Density of states near the Fermi level and work function across films that contain nitrogen

The following table collects calculated values of the density of states near the Fermi level and work function for 16 films that contain nitrogen. Each value was obtained with PBE, as implemented in Quantum ESPRESSO.

| crystal | crystal structure | film | DOS within 0.2 eV of the Fermi level (states/eV per atom) | work function (eV) |
|---|---|---|---|---|
| V2CN(110) | P4/mmm | 4.1 Å | 1.022 | 3.7 |
| CrN(11-20) | WC type | 9.4 Å | 0.922 | 4.6 |
| TiMo3N2(100) | Imm2 | 8.5 Å | 0.792 | 3.8 |
| Hf2NbN3(10-10) | P-3m1 | 5.5 Å | 0.677 | 4.1 |
| VMoN2(10-10) | P-3m1 | 7.3 Å | 0.659 | 4.4 |
| WMoN2(100) | Imm2 | 7.2 Å | 0.648 | 4.4 |
| TiNb3N4(100) | Imm2 | 7.4 Å | 0.600 | 4.0 |
| TaWN2(010) | Pmc2_1 | 5.8 Å | 0.593 | 4.4 |
| HfWN2(11-20) | P-6m2 | 3.7 Å | 0.558 | 3.1 |
| Ta2Nb2PN3(010) | – | 12 Å, P at the surface | 0.498 | 4.9 |
| Nb2V2CN3(010) | Cm | 7.6 Å | 0.471 | 3.7 |
| NbN(10-10) | NiAs type | 12.9 Å | 0.464 | 3.7 |
| HfNbCN(110) | P4/mmm | 11.2 Å | 0.418 | 3.2 |
| Zr2HfCN2(010) | Immm | 6.9 Å | 0.234 | 2.6 |
| B4AsPN2(11-20) | P3m1 | 4.4 Å | 0.109 | 5.2 |
| B3AsN2(100) | C2/m | 10.8 Å | 0.103 | 4.9 |

The work function ranges from 2.6 eV for Zr2HfCN2(010) to 5.2 eV for B4AsPN2(11-20). Knowing the work function of a crystal in this table says little about its density of states near the Fermi level. The mean work function is 3.2 eV for the 4 crystals that contain hafnium. It is 4.3 eV for all other crystals in the table.